For 6 crystals of space group Cmcm I computed the band gaps with HSE06 in Quantum ESPRESSO, and the results are collected in the table below. The crystal structures were relaxed beforehand with PBEsol. The mean atomic mass does not depend on the calculations at all, as it is fixed by the formula.

\begin{tabular}{lrr}
\hline
crystal & mean atomic mass (u) & band gap (eV) \\
\hline
BaO2 & 56.4 & 4.1 \\
NaTaO3 & 50.4 & 3.9 \\
MgVO3 & 24.6 & 3.8 \\
VZnO3 & 32.9 & 3.7 \\
NaNbO3 & 32.8 & 3.1 \\
Si & 28.1 & 1.1 \\
\hline
\end{tabular}

- There is a general tendency for the band gap to be larger where the mean atomic mass is higher, with some exceptions.
- This does not hold for NaNbO3 and MgVO3: the mean atomic mass of NaNbO3 is higher (32.8 u compared with 24.6 u), but its band gap is smaller, 3.1 eV against 3.8 eV.
- Looking at the band gap, the extremes are BaO2 at 4.1 eV and Si at 1.1 eV.